Values of Young's modulus and volume per atom are given for 12 crystals that contain gallium. All were obtained from SevenNet-l3i5 calculations performed with SevenNet 0.13.0.

```
crystal         structure  Young's modulus (GPa)  volume per atom (Å³)
AlGa2Cd3Bi3Te3         Cm                  31.10                  35.0
GaInSb2             P-4m2                  38.64                  33.1
GaIn3Sb2P2           Fmm2                  59.22                  29.6
Ga2In2SbP3             Cm                  77.53                  25.7
Ga3Te2S             P-3m1                  41.51                  23.9
Ga7As5N2              R3m                  63.21                  20.0
Al5GaAs5P            P3m1                  59.10                  18.4
AlGaPbO4               Cc                  82.72                  15.3
Ga2Ge2O7             C2/c                 122.93                  12.6
YSc2GaN4             R-3m                 234.34                  12.0
AlGa2N3              Imm2                 246.81                  11.4
ScAlGa2O6              R3                 221.31                  10.1
```

Crystals with a higher Young's modulus generally have a smaller volume per atom. Ga2In2SbP3 departs from this tendency: its Young's modulus is higher than that of Al5GaAs5P (77.53 GPa against 59.10 GPa), yet its volume per atom is larger (25.7 Å³ against 18.4 Å³). The largest and smallest values of the volume per atom are those of AlGa2Cd3Bi3Te3 (35.0 Å³) and ScAlGa2O6 (10.1 Å³). Although their Young's modulus is almost equal, 59.22 GPa for GaIn3Sb2P2 and 59.10 GPa for Al5GaAs5P, the two differ clearly in volume per atom: 29.6 Å³ against 18.4 Å³. For the 3 crystals that contain indium, the volume per atom averages 29.5 Å³. The remaining crystals average 17.6 Å³.